## Results for crystals that contain palladium: volume per atom, bulk modulus, Poisson's ratio and Debye temperature

For 13 crystals that contain palladium, volume per atom, bulk modulus, Poisson's ratio and Debye temperature were calculated with PET-OMat-S using UPET. The results are given below.

| crystal | structure | volume per atom (Å³) | bulk modulus (GPa) | Poisson's ratio | elastic Debye temperature (K) |
|---|---|---|---|---|---|
| Mg7Pd3 | Im-3m | 20.32 | 58 | 0.359 | 260.62 |
| In6CoCu2Pd3 | P2/m | 19.80 | 89 | 0.319 | 258.16 |
| In2NiPd | C2/m | 19.34 | 102 | 0.317 | 278.56 |
| Pd3PtGe4 | Cmc2_1 | 16.69 | 127 | 0.341 | 277.85 |
| PdP2 | Pa-3 | 15.92 | 140 | 0.262 | 483.01 |
| Pd7Sb | Fm-3m | 15.89 | 149 | 0.383 | 244.68 |
| CuAuPd2 | P3m1 | 15.23 | 151 | 0.372 | 245.58 |
| PdIr3 | Cu3Au type | 14.67 | 286 | 0.308 | 347.02 |
| NiPd2Pt | Pmm2 | 14.36 | 185 | 0.365 | 278.16 |
| NiPd2WSi2 | P3m1 | 13.71 | 181 | 0.439 | 211.34 |
| Fe2CoNi2Pd3 | Amm2 | 12.92 | 156 | 0.288 | 397.56 |
| Ni2Pd | I4/mmm | 12.39 | 187 | 0.329 | 388.26 |
| Fe3Pd | P-6m2 | 11.59 | 158 | 0.215 | 490.34 |

The data show a tendency for Debye temperature to decrease as Poisson's ratio increases: entries with a higher Poisson's ratio mostly have a lower Debye temperature. NiPd2Pt and In6CoCu2Pd3 do not follow this tendency. NiPd2Pt has the higher Poisson's ratio (0.365 against 0.319), but its Debye temperature is higher (278.16 K against 258.16 K).

The comparison of Ni2Pd with In2NiPd runs against the tendency too: Poisson's ratio is 0.329 for Ni2Pd and 0.317 for In2NiPd, so Ni2Pd has the higher Poisson's ratio, but Debye temperature is 388.26 K for Ni2Pd and 278.56 K for In2NiPd, which makes it higher for Ni2Pd. Of all entries, NiPd2WSi2 shows the highest Poisson's ratio (0.439) and Fe3Pd the lowest (0.215).